# Results for films that contain sulfur: band gap, surface energy, electron affinity and mean nearest-neighbour distance

The following table holds the band gap, surface energy, electron affinity and mean nearest-neighbour distance of 11 films that contain sulfur. Each value was obtained from an r2SCAN calculation in VASP.

| crystal | crystal structure | film | band gap (eV) | surface energy (J/m²) | electron affinity (eV) | mean nearest-neighbour distance (Å) |
|---|---|---|---|---|---|---|
| Zn3SeS2(11-20) | P3m1 | 3.9 Å | 3.213 | 0.388 | 3.0 | 2.2700 |
| CdZnS2(110) | I-42d | 6.0 Å | 2.483 | 0.528 | 3.7 | 2.3253 |
| Ca3SeS2(11-20) | P-6m2 | 8.0 Å | 2.713 | 0.846 | 2.1 | 2.7301 |
| CdHgSeS(11-20) | R3m | 6.4 Å | 1.422 | 0.322 | 4.4 | 2.5332 |
| Ga4CdAs4S(11-20) | R3m | 8.0 Å | 1.597 | 0.638 | 3.8 | 2.4092 |
| BaMoS4(001) | I4_1/a | 12.2 Å | 1.478 | 0.188 | 4.6 | 2.3549 |
| ZnCdSeS(010) | Pmc2_1 | 14.1 Å | 1.864 | 0.420 | 4.0 | 2.4176 |
| Cd3Se2S(100) | Imm2 | 6.5 Å | 1.959 | 0.417 | 4.0 | 2.5397 |
| ZnAsS(010) | Pnma | 3.7 Å | 1.234 | 0.344 | 4.0 | 2.2925 |
| Zn2CdS3(110) | Cmc2_1 | 17.5 Å | 2.498 | 0.473 | 3.8 | 2.3419 |
| La2SO2(10-11) | P-3m1 | 6.2 Å | 3.524 | 0.609 | 1.5 | 2.4633 |

Where the surface energy is higher, the electron affinity is usually smaller. One exception is Ga4CdAs4S(11-20). Its surface energy of 0.638 J/m² exceeds the 0.388 J/m² of Zn3SeS2(11-20), but its electron affinity (3.8 eV) is larger than that of Zn3SeS2(11-20) (3.0 eV). At 0.846 J/m², the surface energy of Ca3SeS2(11-20) is the highest in the table. At the other end stands BaMoS4(001), with 0.188 J/m².